The table lists volume per atom and maximum zone-centre phonon frequency without LO shift for 11 crystals that contain potassium. All values were calculated with MACE-MPA-0 in MACE.

```
crystal    structure  volume per atom (Å³)  max. phonon at Γ, no LO shift (cm⁻¹)
K2HgSnBr6     P4/mmm                 37.51                                 132.3
KYHf2Te6        Amm2                 36.93                                 160.4
K2SnPbCl6     P4/mmm                 35.83                                 258.0
K6CO           P-6m2                 31.25                                 271.8
K3PCl6         Fm-3m                 31.18                                 280.0
K3PtO2      P4_2/mnm                 22.87                                 535.6
KLaSnBiO6      F-43m                 15.06                                 711.6
KZr2BiO6       I-42m                 14.23                                 734.4
KLaCrO4         I4mm                 13.51                                 520.0
KLiTi4O8       F-43m                 12.11                                 699.9
KGe2BiO6       I-42m                 11.46                                 655.0
```

The maximum zone-centre phonon frequency without LO shift ranges from 132.3 cm⁻¹ for K2HgSnBr6 to 734.4 cm⁻¹ for KZr2BiO6. Volume per atom and maximum zone-centre phonon frequency without LO shift run in opposite directions, as a rule. A larger volume per atom mostly comes with a lower maximum zone-centre phonon frequency without LO shift. Compare KZr2BiO6 with KGe2BiO6. The volume per atom is 14.23 Å³ for KZr2BiO6 and 11.46 Å³ for KGe2BiO6. The maximum zone-centre phonon frequency without LO shift is 734.4 cm⁻¹ and 655.0 cm⁻¹. So KZr2BiO6 has the larger volume per atom and yet the higher maximum zone-centre phonon frequency without LO shift. Averaged over the 7 crystals that contain oxygen, the maximum zone-centre phonon frequency without LO shift is 589.8 cm⁻¹. Over all other crystals it is 207.7 cm⁻¹.